**Calculated maximum gap near the Fermi level and defect formation energy for point defects in crystals that contain lanthanum**

The maximum gap near the Fermi level and defect formation energy given here for 10 point defects in crystals that contain lanthanum are results of PBEsol calculations carried out with GPAW.

```
crystal,crystal structure,defect,max. gap near the Fermi level (eV),defect formation energy (eV)
LaCuSO,P4/nmm,"H interstitial, cell of 33 atoms",1.443,2.176
La3AgSiS7,P6_3,"Ar interstitial, cell of 25 atoms",1.804,2.962
La2SO2,P-3m1,"O vacancy, cell of 29 atoms",2.443,6.304
LaCuO2,R-3m,"La vacancy, cell of 31 atoms",2.408,11.053
LaLuSc2Se6,P3m1,"Sc vacancy (site 2 of 2), cell of 29 atoms",0.791,5.799
Ba2LaTaO6,C2/m,"O vacancy (4-fold site), cell of 29 atoms",2.991,6.437
La2Ti2SiO9,C2/m,"Si interstitial, cell of 29 atoms",1.773,2.929
La5YO9,P3m1,"La vacancy (site 3 of 5), cell of 44 atoms",3.684,12.810
La2LuY3O9,P3m1,"O vacancy (site 8 of 9), cell of 44 atoms",2.446,6.595
La2SeO2,P-3m1,"La vacancy, cell of 29 atoms",2.228,11.096
```

- Among the crystals listed, the defect formation energy is highest for the La vacancy in La5YO9 at 12.810 eV and lowest for the H interstitial in LaCuSO at 2.176 eV.
- Where the defect formation energy is higher, the maximum gap near the Fermi level is usually larger too.
- An exception is the La vacancy in La2SeO2: its defect formation energy is higher than that of the O vacancy in Ba2LaTaO6 (11.096 eV against 6.437 eV), yet its maximum gap near the Fermi level is smaller (2.228 eV against 2.991 eV).
- A further exception is found for the Sc vacancy in LaLuSc2Se6 and the Si interstitial in La2Ti2SiO9: the defect formation energy of the Sc vacancy in LaLuSc2Se6 is higher (5.799 eV against 2.929 eV), yet its maximum gap near the Fermi level is smaller than that of the Si interstitial in La2Ti2SiO9 (0.791 eV against 1.773 eV).
- Crystals that contain sulfur, 3 in number, have a mean defect formation energy of 3.814 eV. For the others the mean is 8.103 eV.

All defects are taken as neutral. Their energies are given for atoms exchanged with the pure elements.